Calculations with LDA in VASP 6.6.1 give the densities of states near the Fermi level of the 9 crystals that contain sulfur shown in the table. Structural relaxation was carried out separately, with PBEsol, prior to these calculations. The mean atomic mass column is derived from the formula of each crystal, not calculated.

| crystal | structure | DOS within 0.2 eV of the Fermi level (states/eV per atom) | mean atomic mass (u) |
|---|---|---|---|
| Sr2NiMoS6 | Fm-3m | 0.78 | 52.22 |
| Mn2ZnS3 | Immm | 0.60 | 45.24 |
| Mn2CuSe2S | P3m1 | 0.53 | 60.57 |
| Sn4S5 | I4/m | 0.41 | 70.57 |
| Ba2VSiS6 | P-3m1 | 0.40 | 54.60 |
| CdCu2PbTeS3 | Cm | 0.30 | 83.81 |
| Sr2CdWS6 | I4/m | 0.24 | 66.39 |
| CoSbS | Pmn2_1 | 0.20 | 70.92 |
| Ba2Ag2CS | P-6m2 | 0.12 | 89.08 |

Of all entries, Sr2NiMoS6 has the highest density of states near the Fermi level (0.78 states/eV per atom) and Ba2Ag2CS the lowest (0.12 states/eV per atom). Crystals with a higher density of states near the Fermi level tend to have a lower mean atomic mass. An exception: Sr2NiMoS6 has a higher density of states near the Fermi level than Mn2ZnS3 (0.78 states/eV per atom and 0.60 states/eV per atom), but the mean atomic mass of Sr2NiMoS6, 52.22 u, is higher than that of Mn2ZnS3, 45.24 u.